For each of 9 crystals of space group R-3m that contain sulfur, the table gives the band gap and minimum optical phonon frequency as calculated with PBEsol in SIESTA.

| crystal | band gap (eV) | min. optical phonon at Γ (cm⁻¹) |
|---|---|---|
| KLuS2 | 2.036 | 102 |
| NaInS2 | 1.716 | 134 |
| LiInS2 | 1.537 | 151 |
| YTlS2 | 1.405 | 55 |
| CsCrS2 | 0.716 | 75 |
| GaCuS2 | 0.524 | 65 |
| ZrSn3S8 | 0.429 | -26 |
| Pb2SeS | 0.331 | 59 |
| TlSbS2 | 0.000 | 55 |

Crystals with a larger band gap tend to have a higher minimum optical phonon frequency. The trend does not hold for KLuS2 relative to LiInS2: band gap 2.036 eV against 1.537 eV, minimum optical phonon frequency 102 cm⁻¹ against 151 cm⁻¹. The crystal with the larger band gap thus has the lower minimum optical phonon frequency. Another exception concerns YTlS2 and GaCuS2. Although YTlS2 has a larger band gap than GaCuS2 (1.405 eV against 0.524 eV), its minimum optical phonon frequency is lower: 55 cm⁻¹ against 65 cm⁻¹. Extremes of band gap: maximum 2.036 eV (KLuS2), minimum 0.000 eV (TlSbS2). With PBEsol, calculated band gaps usually fall below the measured values. Imaginary phonon frequencies are listed as negative numbers. Where such a value appears, the structure is unstable in this form.